# Calculated maximum zone-centre phonon frequency without LO shift, band gap, formation energy and effective electron mass of crystals that contain caesium

For 12 crystals that contain caesium, the maximum zone-centre phonon frequency without LO shift, band gap, formation energy and effective electron mass given here were obtained from PBEsol calculations carried out with VASP.

```
crystal,structure,"max. phonon at Γ, no LO shift (cm⁻¹)",band gap (eV),formation energy (eV/atom),electron mass (mₑ)
CsNaF2,R-3m,267.7,5.6,-2.593,0.421
Cs2TaNbO6,Fm-3m,764.1,1.5,-2.463,0.385
Cs2PdF6,Fm-3m,586.5,2.3,-2.174,3.129
Cs2BrCl,R-3m,113.2,4.5,-1.954,0.381
Cs2LiGaCl6,Fm-3m,277.0,2.6,-1.686,0.484
CsTlICl,P4mm,125.0,2.5,-1.347,0.351
CsKTe,half-Heusler,85.0,1.9,-0.986,0.310
CsAg2Br3,Cmcm,185.8,2.1,-0.923,0.320
CsNaSe,P4/nmm,203.6,1.3,-0.800,0.317
CsLiMoS4,F-43m,498.0,1.5,-0.772,3.108
CsCuSe2,Cmcm,306.7,0.7,-0.533,0.490
CsKMnH6,F-43m,1687.0,2.3,-0.103,2.959
```

The effective electron mass and the maximum zone-centre phonon frequency without LO shift tend to rise together: where the effective electron mass is larger, the maximum zone-centre phonon frequency without LO shift is mostly higher too. Cs2BrCl and CsNaSe go against this: Cs2BrCl has the larger effective electron mass of the two (0.381 mₑ against 0.317 mₑ), yet its maximum zone-centre phonon frequency without LO shift is lower (113.2 cm⁻¹ against 203.6 cm⁻¹).

The effective electron mass ranges from 0.310 mₑ for CsKTe up to 3.129 mₑ for Cs2PdF6. Cs2TaNbO6 and Cs2BrCl nearly match in effective electron mass, at 0.385 mₑ and 0.381 mₑ, but not in maximum zone-centre phonon frequency without LO shift, where they give 764.1 cm⁻¹ and 113.2 cm⁻¹. Calculations of this kind do not show whether all of these crystals can actually be made, and some of them exist only on paper.